Computed density, lattice parameter c and volume per atom, crystals of the CdI2 type

The table lists the density, lattice parameter c and volume per atom of 6 crystals of the CdI2 type, calculated with rVV10 in the unnamed code.

```json
[
  {"crystal": "SnS2", "density (g/cm³)": 4.291, "c (Å)": 5.835, "volume per atom (Å³)": 23.6},
  {"crystal": "Te2C", "density (g/cm³)": 6.657, "c (Å)": 6.559, "volume per atom (Å³)": 22.2},
  {"crystal": "ZrS2", "density (g/cm³)": 3.727, "c (Å)": 5.831, "volume per atom (Å³)": 23.1},
  {"crystal": "SnSe2", "density (g/cm³)": 5.668, "c (Å)": 6.045, "volume per atom (Å³)": 27.0},
  {"crystal": "HfSe2", "density (g/cm³)": 7.223, "c (Å)": 6.198, "volume per atom (Å³)": 25.8},
  {"crystal": "HfS2", "density (g/cm³)": 5.910, "c (Å)": 5.850, "volume per atom (Å³)": 22.7}
]
```

For most crystals, the larger the lattice parameter c, the higher the density. Te2C and HfSe2 go against this. Te2C has the larger lattice parameter c (6.559 Å against 6.198 Å), yet its density, 6.657 g/cm³, is lower than that of HfSe2, 7.223 g/cm³. The largest lattice parameter c belongs to Te2C with 6.559 Å, the smallest lattice parameter c to ZrS2 with 5.831 Å. With lattice parameters c of 5.831 Å and 5.850 Å, ZrS2 and HfS2 are close in lattice parameter c. Their densities, 3.727 g/cm³ and 5.910 g/cm³, differ clearly.